### Formation energies: values for crystals that contain arsenic

Calculations with PBEsol in GPAW supplied the formation energies shown below for 10 crystals that contain arsenic. Mean atomic masses are derived from the formulae, not from the calculations. It should be borne in mind that calculations of this sort cannot establish whether all of these crystals can be made. Some exist only on paper.

| crystal | structure | formation energy (eV/atom) | mean atomic mass (u) |
|---|---|---|---|
| CoCuSbAs | P3m1 | -0.107 | 79.8 |
| AgBiAsI | Pmc2_1 | 0.151 | 129.7 |
| V2AsP | Amm2 | -0.705 | 51.9 |
| Ga4SbAs3 | Pmm2 | -0.246 | 78.2 |
| HfGeSn2As4 | Cm | 0.040 | 98.5 |
| Al2In2SbAs3 | Pmm2 | -0.238 | 78.8 |
| CrAsP | C2/m | -0.390 | 52.6 |
| LiSn2As2 | R-3m | -0.262 | 78.8 |
| BaHfAs2O8 | P-3m1 | -2.185 | 49.5 |
| BaSrIn2As2 | Pm | -0.704 | 100.7 |

In this table the highest formation energy belongs to AgBiAsI (0.151 eV/atom) and the lowest to BaHfAs2O8 (-2.185 eV/atom). There is a general tendency for the formation energy to be higher in crystals with a higher mean atomic mass. Compared with Al2In2SbAs3, BaSrIn2As2 has the higher mean atomic mass (100.7 u against 78.8 u) and yet the lower formation energy (-0.704 eV/atom against -0.238 eV/atom).